## Computed minimum direct gaps of crystals that contain indium

For 13 crystals that contain indium, I calculated the minimum direct gaps with r2SCAN in VASP, and the results are in the table below. The mean atomic mass in the table is not a calculated result. It follows directly from the formula.

| crystal | mean atomic mass (u) | minimum direct gap (eV) |
|---|---|---|
| ScAl2InN4 (P4/mmm) | 33.72 | 1.47 |
| Na3In2CoO6 (C2/m) | 37.79 | 2.15 |
| AlInCu2O4 (P2/m) | 41.61 | 1.51 |
| Zn2Ga3InO8 (R-3m) | 41.62 | 2.68 |
| Mg2GaIn3O8 (R-3m) | 42.20 | 2.65 |
| Zn2GaIn3O8 (R-3m) | 48.07 | 2.06 |
| Al2InSbP2 (Cm) | 58.75 | 1.39 |
| GaInS2 (I222) | 62.17 | 0.35 |
| GaIn4P5 (Imm2) | 68.39 | 1.15 |
| Ga2In2As3P (P3m1) | 78.10 | 0.46 |
| GaIn3As2P2 (Pmm2) | 78.25 | 0.60 |
| Ga2In3As5 (Imm2) | 85.85 | 0.24 |
| ZnIn2Se4 (spinel) | 87.27 | 0.85 |

Zn2Ga3InO8 has the largest minimum direct gap in the table, at 2.68 eV, and Ga2In3As5 the smallest, at 0.24 eV. There is a tendency for a larger minimum direct gap to come with a lower mean atomic mass. Compare Mg2GaIn3O8 with ScAl2InN4. The minimum direct gap of Mg2GaIn3O8 is larger (2.65 eV against 1.47 eV), and still its mean atomic mass of 42.20 u is higher than that of ScAl2InN4, which is 33.72 u.